Mean nearest-neighbour distance and formation energy of crystals of space group C2/m

We run PET-OMat-S+D3(BJ) calculations in UPET on 9 crystals of space group C2/m and collect their mean nearest-neighbour distance and formation energy in the table below.

```
crystal    mean nearest-neighbour distance (Å)  formation energy (eV/atom)
ZrPtS4                                    2.45                     -0.9737
PtSnS4                                    2.45                     -0.5104
ZnPTe3                                    2.49                     -0.0214
HfTiSn2S8                                 2.49                     -0.9827
BiSeS                                     2.57                     -0.3634
Sb2Se3                                    2.66                     -0.2375
Cd2HgCl6                                  2.66                     -1.1717
SbBr3                                     2.83                     -0.8930
Sb6Te8S                                   2.99                     -0.1451
```

In this table, formation energy and mean nearest-neighbour distance don't track each other in any clear way.